### On the density of states near the Fermi level and Fermi velocity of crystals of the NiAs type

Calculations with PBEsol in Quantum ESPRESSO provide the density of states near the Fermi level and Fermi velocity of 16 crystals of the NiAs type, which are set out in the table below. The geometries were not relaxed anew here, but taken from an earlier relaxation with PBE. The mean atomic mass requires no calculation, since it is fixed by the chemical formula alone.

<table>
<tr><th>crystal</th><th>mean atomic mass (u)</th><th>DOS within 0.2 eV of the Fermi level (states/eV per atom)</th><th>mean Fermi velocity (×10⁵ m/s)</th></tr>
<tr><td>CoIr</td><td>126</td><td>1.39</td><td>3.1</td></tr>
<tr><td>CoCu</td><td>61</td><td>1.01</td><td>3.3</td></tr>
<tr><td>AlCo</td><td>43</td><td>0.84</td><td>3.3</td></tr>
<tr><td>TiTe</td><td>88</td><td>0.75</td><td>2.0</td></tr>
<tr><td>CoAs</td><td>67</td><td>0.69</td><td>4.4</td></tr>
<tr><td>MnAs</td><td>65</td><td>0.68</td><td>3.5</td></tr>
<tr><td>TiSe</td><td>63</td><td>0.62</td><td>2.4</td></tr>
<tr><td>NiAs</td><td>67</td><td>0.61</td><td>5.2</td></tr>
<tr><td>TiS</td><td>40</td><td>0.61</td><td>2.7</td></tr>
<tr><td>NiSb</td><td>90</td><td>0.57</td><td>6.2</td></tr>
<tr><td>SiSn</td><td>73</td><td>0.55</td><td>9.8</td></tr>
<tr><td>PtSb</td><td>158</td><td>0.48</td><td>7.5</td></tr>
<tr><td>PdSb</td><td>114</td><td>0.48</td><td>7.7</td></tr>
<tr><td>RhGe</td><td>88</td><td>0.37</td><td>7.5</td></tr>
<tr><td>NbN</td><td>53</td><td>0.30</td><td>4.6</td></tr>
<tr><td>TaN</td><td>97</td><td>0.26</td><td>4.8</td></tr>
</table>

The highest density of states near the Fermi level in the table is found for CoIr, namely 1.39 states/eV per atom, and the lowest for TaN, namely 0.26 states/eV per atom. As a rough tendency, rather than a strict rule, the Fermi velocity is lower for those crystals whose density of states near the Fermi level is higher. The comparison between SiSn and TaN does not fit this picture. The density of states near the Fermi level of SiSn is 0.55 states/eV per atom, higher than the 0.26 states/eV per atom of TaN, but the Fermi velocity of SiSn is higher, at 9.8 ×10⁵ m/s compared with 4.8 ×10⁵ m/s. The 4 crystals that contain cobalt have a mean density of states near the Fermi level of 0.98 states/eV per atom, while the remaining ones have a mean of 0.52 states/eV per atom. Each step down the group in the series TiS 0.61 states/eV per atom, TiSe 0.62 states/eV per atom, TiTe 0.75 states/eV per atom brings an increase in the density of states near the Fermi level.